# A table of Fermi velocity and volume per atom for crystals of space group P3m1 that contain tin

Each row of the table is one of 9 crystals of space group P3m1 that contain tin. The Fermi velocity and volume per atom are given for each. The calculations used LDA and were run in VASP.

<table>
<tr><th>crystal</th><th>mean Fermi velocity (×10⁵ m/s)</th><th>volume per atom (Å³)</th></tr>
<tr><td>InCuAgSn</td><td>9.875</td><td>20.10</td></tr>
<tr><td>InNiAuSn</td><td>7.758</td><td>18.70</td></tr>
<tr><td>NiAuSnSb</td><td>7.510</td><td>19.09</td></tr>
<tr><td>Sn3C</td><td>6.104</td><td>22.75</td></tr>
<tr><td>SiSnAs2</td><td>5.658</td><td>24.97</td></tr>
<tr><td>NiAuPdSn</td><td>4.809</td><td>17.23</td></tr>
<tr><td>SnPb3</td><td>4.390</td><td>38.27</td></tr>
<tr><td>VSnPbC</td><td>2.336</td><td>19.77</td></tr>
<tr><td>ZrVSnC</td><td>1.998</td><td>18.42</td></tr>
</table>

Which crystal has the largest volume per atom? It is SnPb3, at 38.27 Å³. The smallest belongs to NiAuPdSn, at 17.23 Å³. Now compare Fermi velocity and volume per atom. In this table there is no clear relation between them. Compare two groups. Group one: the 3 crystals that contain nickel, with a mean volume per atom of 18.34 Å³. Group two: the rest, with 24.05 Å³.